# C-axis product of resistivity and mean free path and Debye temperature of crystals of space group P4/mmm that contain molybdenum

This table covers 17 crystals of space group P4/mmm that contain molybdenum. Their c-axis product of resistivity and mean free path and Debye temperature were calculated in VASP at the PBEsol level.

| crystal | c-axis product of resistivity and mean free path (×10⁻¹⁶ Ω m²) | elastic Debye temperature (K) |
|---|---|---|
| TiMo3 | 7.57 | 432.14 |
| AlMo3 | 6.50 | 405.47 |
| Ti3Ru2Mo | 12.99 | 443.97 |
| AlCu2Mo3 | 31.31 | 356.45 |
| W3Mo | 7.67 | 391.66 |
| Ta3Mo | 4.65 | 256.50 |
| NbVMo2 | 5.97 | 409.47 |
| NbWMo2 | 7.49 | 413.96 |
| Pt2WMo | 9.43 | 395.98 |
| NbMoSi4 | 51.53 | 705.73 |
| Ti3Rh2Mo | 19.05 | 362.51 |
| Al2Mo | 16.59 | 448.82 |
| Al2RhMo | 6.04 | 500.61 |
| Co2RuMo | 6.64 | 566.21 |
| NbMo3 | 7.60 | 443.49 |
| AlRu2Mo3 | 22.83 | 470.65 |
| AlRu2Mo | 8.15 | 455.38 |

The highest Debye temperature in the table belongs to NbMoSi4 (705.73 K), the lowest to Ta3Mo (256.50 K). In this table, Debye temperature and c-axis product of resistivity and mean free path show no clear relation.